Below are PBE values of formation energy, volume per atom and net spin moment per atom for 10 crystals of space group Pm, obtained with VASP 6.6.1. Unlike the other columns, the mean atomic mass is fixed by the formula alone.

```
crystal       formation energy (eV/atom)  mean atomic mass (u)  volume per atom (Å³)  net moment per atom (μB)
Mn4RhIr3Si4                        -0.55                  84.3                 13.99                     1.166
Mn2NiRhAs2                         -0.29                  70.2                 14.11                     1.086
Co5Cu2Ag                            0.24                  66.2                 12.07                     1.050
Fe2Ni8PdPt                         -0.06                  73.6                 11.91                     0.950
InFeH2O4                           -1.22                  29.6                  9.59                     0.625
Lu2Cr3Cu9As7                       -0.25                  76.3                 15.47                     0.157
CoRuSiGe                           -0.34                  65.2                 13.54                     0.129
HfTi2NbO8                          -3.03                  41.3                 11.56                     0.059
Zr18FeCo4Si4                       -0.42                  75.8                 19.07                     0.042
V3NiP2                             -0.78                  45.6                 12.20                     0.000
```

Where the volume per atom is larger, the mean atomic mass is usually higher too. Compared with Fe2Ni8PdPt, CoRuSiGe has a larger volume per atom, 13.54 Å³ against 11.91 Å³, but a lower mean atomic mass, 65.2 u against 73.6 u. Zr18FeCo4Si4 likewise departs from the trend relative to Mn4RhIr3Si4, combining a larger volume per atom (19.07 Å³ vs. 13.99 Å³) with a lower mean atomic mass (75.8 u vs. 84.3 u). The 3 crystals that contain silicon have a mean volume per atom of 15.53 Å³, against 12.42 Å³ for the rest.